For 13 films with (100) faces that contain silicon, the table shows the surface energy and mean nearest-neighbour distance. These were obtained from MACE-MPA-0 calculations in MACE.

```
crystal        crystal structure    film  surface energy (J/m²)  mean nearest-neighbour distance (Å)
TiSiO4(100)                 Cmmm  12.5 Å                    0.6                                1.792
HfSiO(100)                P4/nmm   6.5 Å                    1.1                                2.214
Co2SiGe(100)                C2/m  11.6 Å                    1.7                                2.337
NiPtSi2(100)              Pmn2_1   3.5 Å                    1.3                                2.367
CoIrSiGe(100)               P2_1   4.6 Å                    1.2                                2.391
TiNiSi2(100)              Pmn2_1   7.6 Å                    1.6                                2.399
NiPdSi2(100)                P2_1   4.5 Å                    0.9                                2.412
ZrNiSi2(100)              Pmn2_1   7.7 Å                    1.6                                2.420
Ti2SiGe(100)              Pmn2_1   7.3 Å                    1.7                                2.494
HfSi2(100)                  Cmcm   5.5 Å                    2.1                                2.520
NbW2Si6(100)                C2/m  11.9 Å                    2.3                                2.520
MoSiGe(100)               Pmn2_1   6.7 Å                    2.1                                2.527
WMoSi4(100)                 Cmmm  11.4 Å                    2.1                                2.549
```

In most cases, a higher surface energy goes with a larger mean nearest-neighbour distance. Co2SiGe(100) and NiPdSi2(100) go against this tendency. The surface energy of Co2SiGe(100) is higher, 1.7 J/m² against 0.9 J/m². Yet its mean nearest-neighbour distance is smaller, 2.337 Å against 2.412 Å.